This table covers 7 crystals of space group Fm-3m that contain oxygen. It shows maximum zone-centre phonon frequency without LO shift, Debye temperature and lattice parameter a. These were computed with SevenNet-0, using SevenNet.

```
crystal	max. phonon at Γ, no LO shift (cm⁻¹)	elastic Debye temperature (K)	a (Å)
K2TaSbO6	808.95	584.04	8.0483
TiTaPb2O6	749.89	394.47	8.0784
K2NbSbO6	774.87	636.02	8.0873
HfTiPb2O6	796.62	354.56	8.1240
Ba2LaAsO6	696.40	404.02	8.4933
Ca6TiO8	548.27	595.21	9.5067
In6IrSi2O8	699.94	244.22	10.2100
```

Sort the crystals by lattice parameter a. The maximum zone-centre phonon frequency without LO shift then mostly falls along the list. So a larger lattice parameter a tends to go with a lower maximum zone-centre phonon frequency without LO shift. Compare HfTiPb2O6 with TiTaPb2O6. HfTiPb2O6 has the larger lattice parameter a: 8.1240 Å against 8.0784 Å. Its maximum zone-centre phonon frequency without LO shift is higher, though: 796.62 cm⁻¹ against 749.89 cm⁻¹. The highest maximum zone-centre phonon frequency without LO shift in the table belongs to K2TaSbO6. The lowest belongs to Ca6TiO8.